Fermi velocities: crystals of three elements

This table holds calculated Fermi velocities for 11 crystals of three elements. The method is LDA, and the program is Quantum ESPRESSO. Structure relaxation was done separately, with PBEsol. The mean atomic mass is not a calculated result. It follows from the formula.

| crystal | mean Fermi velocity (×10⁵ m/s) | mean atomic mass (u) |
|---|---|---|
| NbVN2 (P-6m2) | 3.247 | 43 |
| TaSiN2 (P3m1) | 2.125 | 59 |
| InCo2Ni (I4/mmm) | 2.201 | 73 |
| TaRuN2 (P-6m2) | 2.606 | 78 |
| CsTlH2 (R-3m) | 6.170 | 85 |
| TiNbRu2 (P4/mmm) | 3.497 | 86 |
| SrMg2Pb (P4/mmm) | 6.421 | 86 |
| Mn2NiPt (P4/mmm) | 3.334 | 91 |
| NiPtGe (I-4m2) | 8.507 | 109 |
| CoPtGe (half-Heusler) | 5.134 | 109 |
| PtRhRu2 (I4/mmm) | 4.955 | 125 |

Crystals with a higher mean atomic mass mostly have a higher Fermi velocity too. Mn2NiPt and CsTlH2 go against this. Mn2NiPt has the higher mean atomic mass, 91 u to 85 u, while its Fermi velocity of 3.334 ×10⁵ m/s is lower than the 6.170 ×10⁵ m/s of CsTlH2. Same mean atomic mass within a small margin, 85 u for CsTlH2 and 86 u for TiNbRu2, but a clear gap in Fermi velocity: 6.170 ×10⁵ m/s and 3.497 ×10⁵ m/s.